# A table of density of states near the Fermi level, elastic constant C33 and Young's modulus for crystals of space group P-6m2

For this exercise we take 9 crystals of space group P-6m2 and tabulate their density of states near the Fermi level, elastic constant C33 and Young's modulus, values that were calculated with PBE using the unnamed plane-wave code.

```
crystal    DOS within 0.2 eV of the Fermi level (states/eV per atom)  C33 (GPa)  Young's modulus (GPa)
TiNb3N4                                                          0.3     752.81                  468.1
TaW2N3                                                           0.4     693.75                  451.7
TaNbN2                                                           0.2     626.27                  508.1
TiNb3C2N2                                                        0.4     589.37                  324.9
Ru6WMo                                                           1.0     585.66                  428.8
HfNbN2                                                           0.3     566.54                  407.4
CuAuSn2                                                          0.3     135.70                   71.8
LiY6Sc                                                           1.8      71.12                   41.6
CaLiY6                                                           2.0      60.16                   34.8
```

The Young's modulus and the density of states near the Fermi level tend to move in opposite directions: where the Young's modulus is higher, the density of states near the Fermi level is usually lower. A case that runs against it is Ru6WMo, whose Young's modulus of 428.8 GPa exceeds the 71.8 GPa of CuAuSn2, while its density of states near the Fermi level of 1.0 states/eV per atom is higher than the value for CuAuSn2, 0.3 states/eV per atom. Likewise, TaW2N3 has a higher Young's modulus than HfNbN2 (451.7 GPa versus 407.4 GPa), but its density of states near the Fermi level is higher, with 0.4 states/eV per atom for TaW2N3 compared with 0.3 states/eV per atom for HfNbN2. Taking the 5 crystals that contain nitrogen as one group, we find a mean density of states near the Fermi level of 0.3 states/eV per atom, and for all other crystals 1.3 states/eV per atom.